### Table of calculated change in volume per atom and maximum gap near the Fermi level: point defects in crystals that contain phosphorus

The following table gives the change in volume per atom and maximum gap near the Fermi level of 12 point defects in crystals that contain phosphorus, as calculated in VASP 6.6.1 with PBEsol.

```
crystal     crystal structure                                                               defect  change in volume (%)  max. gap near the Fermi level (eV)
ZnGaPS                    R3m                                            N-doped, cell of 28 atoms                 -3.60                               1.550
InPS4                     I-4                                           Si-doped, cell of 30 atoms                 -2.32                               2.083
GaIn3P4                  Pmm2  Mg-doped, +1.5% biaxial strain in the (001) plane, cell of 32 atoms                 -0.40                               0.789
Al3Ga2InP6                 Pm                                           Zn-doped, cell of 24 atoms                 -0.31                               1.291
Al3GaAs2P2                 Pm                                                             12.5% Si                  0.08                               0.906
GaInP2                     Cm                                                             12.5% Sn                  0.68                               0.813
Al3GaAsP3                  Cm    Mg-doped, −1% biaxial strain in the (001) plane, cell of 32 atoms                  0.74                               1.205
CdSiP2                  I-42d                                           Pb-doped, cell of 40 atoms                  1.50                               0.605
Ga3As2P                    Cm                                                             16.7% Cd                  3.08                               0.338
GaAlP2                   P3m1                                                             16.7% Se                  3.59                               0.720
CrPO4                    Cmcm                                                               25% Sn                  4.03                               0.329
AlGaP2Se8                  C2                                                             12.5% Cl                 12.30                               0.898
```

Of the crystals in the table, AlGaP2Se8 with 12.5% Cl has the largest change in volume per atom, at 12.30 %, and N-doped ZnGaPS has the smallest, at -3.60 %. In most cases, a larger maximum gap near the Fermi level goes together with a smaller change in volume per atom.

One exception: Mg-doped Al3GaAsP3 has a larger maximum gap near the Fermi level than Mg-doped GaIn3P4 (1.205 eV against 0.789 eV), while the change in volume per atom of Mg-doped Al3GaAsP3 is larger (0.74 % against -0.40 %). The maximum gap near the Fermi level of Al3GaAs2P2 with 12.5% Si (0.906 eV) is close to that of AlGaP2Se8 with 12.5% Cl (0.898 eV), but the change in volume per atom is clearly different, at 0.08 % against 12.30 %.